## Crystals that contain titanium: density of states near the Fermi level, density, volume per atom and Drude plasma energy

This data set lists the density of states near the Fermi level, density, volume per atom and Drude plasma energy of 15 crystals that contain titanium. All values were calculated with PBE in VASP.

```
crystal    structure  DOS within 0.2 eV of the Fermi level (states/eV per atom)  density (g/cm³)  volume per atom (Å³)  Drude plasma energy (eV)
TiAlAs2        P-4m2                                                       0.79            3.842                24.278                       2.2
Zr2TiC3        P-3m1                                                       0.15            6.080                12.124                       3.3
TiVMoC2          R3m                                                       0.42            6.475                11.222                       4.1
TiVC             R3m                                                       0.89            5.072                12.094                       4.1
TiAl       CsCl type                                                       1.18            3.846                16.157                       4.3
TiNbAl2       P4/mmm                                                       0.68            4.894                16.520                       4.9
TiMo            Imma                                                       1.25            7.425                16.081                       5.2
TiNbCr2N2       P4mm                                                       0.41            6.967                10.836                       5.2
TiW4            I4/m                                                       0.58           16.192                16.064                       5.8
TiTaB2          R-3m                                                       0.37            8.753                11.877                       6.2
TiMo3           Cmmm                                                       0.90            8.775                15.882                       6.4
TiTaWC3         Imm2                                                       0.36           11.713                10.602                       6.5
TiTa2C3        P-3m1                                                       0.31           11.311                10.908                       6.6
TiNbCN        P4/mmm                                                       0.38            6.612                10.471                       7.1
TiMo       CsCl type                                                       1.79            7.548                15.820                       8.3
```

At 8.3 eV, the Drude plasma energy of TiMo (CsCl type) is the highest in the table, whereas that of TiAlAs2, at 2.2 eV, is the lowest. Sorting the table by density shows that the Drude plasma energy is mostly higher where the density is higher, though not in every case. TiW4 and TiNbCN go against this tendency. The density of TiW4 is higher (16.192 g/cm³ compared with 6.612 g/cm³), but its Drude plasma energy, at 5.8 eV, is lower than the 7.1 eV of TiNbCN. TiMo (Imma) (7.425 g/cm³) and TiMo (CsCl type) (7.548 g/cm³) are almost matched in density, yet their Drude plasma energy differs noticeably, at 5.2 eV and 8.3 eV respectively.

Users should expect the PBE volumes to be slightly larger than measured, and the densities therefore slightly too low.